Calculated shear modulus, lattice parameter c and transverse speed of sound of crystals of space group C2 that contain tellurium

Listed here are shear modulus, lattice parameter c and transverse speed of sound for 6 crystals of space group C2 that contain tellurium. They were obtained from calculations with SevenNet at the SevenNet-l3i5 level.

| crystal | shear modulus (GPa) | c (Å) | transverse speed of sound (km/s) |
|---|---|---|---|
| Si2Te3S | 9.88 | 6.206 | 1.576 |
| Si2TeS3 | 14.60 | 6.139 | 2.228 |
| In2CdTe2Se2 | 11.83 | 6.203 | 1.500 |
| AlGa3Ag4Te8 | 13.03 | 9.093 | 1.535 |
| Ga2CuAgTe2S2 | 16.99 | 5.813 | 1.801 |
| AlInHgTe2Se2 | 13.36 | 6.058 | 1.547 |

Crystals with a higher shear modulus tend to have a smaller lattice parameter c, though not in every case. A counterexample is Si2TeS3 against AlInHgTe2Se2: its shear modulus is higher (14.60 GPa against 13.36 GPa), but its lattice parameter c of 6.139 Å is larger than the 6.058 Å of AlInHgTe2Se2. AlGa3Ag4Te8 has the largest lattice parameter c in this set (9.093 Å). The smallest value is that of Ga2CuAgTe2S2 (5.813 Å).